## Computed mean nearest-neighbour distance, electron affinity and minimum direct gap for films that contain tellurium

The mean nearest-neighbour distance, electron affinity and minimum direct gap of 13 films that contain tellurium were computed at the PBE level with VASP. The table below gives the results.

| crystal | crystal structure | film | mean nearest-neighbour distance (Å) | electron affinity (eV) | minimum direct gap (eV) |
|---|---|---|---|---|---|
| Na2Ag2TeO(100) | Cmm2 | 8.2 Å | 2.24 | 2.200 | 1.5 |
| TeO2(010) | P2_12_12_1 | 10.2 Å | 1.89 | 2.872 | 3.0 |
| SrPbTe2(11-20) | R-3m | 9.4 Å | 3.12 | 3.026 | 1.8 |
| HgZnTe2(11-20) | P3m1 | 4.5 Å | 2.65 | 3.465 | 2.0 |
| Mg3Te2Se(10-10) | P6_3mc | 11.7 Å | 2.66 | 3.533 | 2.1 |
| MgZnTe2(110) | Pmc2_1 | 11.6 Å | 2.67 | 3.550 | 2.0 |
| MgZn2CdTe4(010) | Cm | 6.7 Å | 2.68 | 3.579 | 1.8 |
| SbAsTe2S(010) | C2/m | 4.0 Å | 2.50 | 3.797 | 1.4 |
| ZrGeTe4(110) | Cmc2_1 | 3.8 Å | 2.70 | 3.828 | 1.2 |
| GeSnTeS(11-20) | R3m | 6.3 Å | 2.59 | 4.147 | 0.9 |
| HfReTe2S2(110) | Imm2 | 10.5 Å | 2.52 | 4.416 | 0.2 |
| Cd2TeS(110) | – | 9 Å, S at the surface | 2.62 | 4.571 | 1.0 |
| AgInTe2(100) | P-42_1m | 11.0 Å | 2.75 | 4.663 | 0.5 |

No clear relation between the electron affinity and the mean nearest-neighbour distance appeared in this table. The largest mean nearest-neighbour distance in the table belonged to SrPbTe2(11-20) (3.12 Å), the smallest to TeO2(010) (1.89 Å).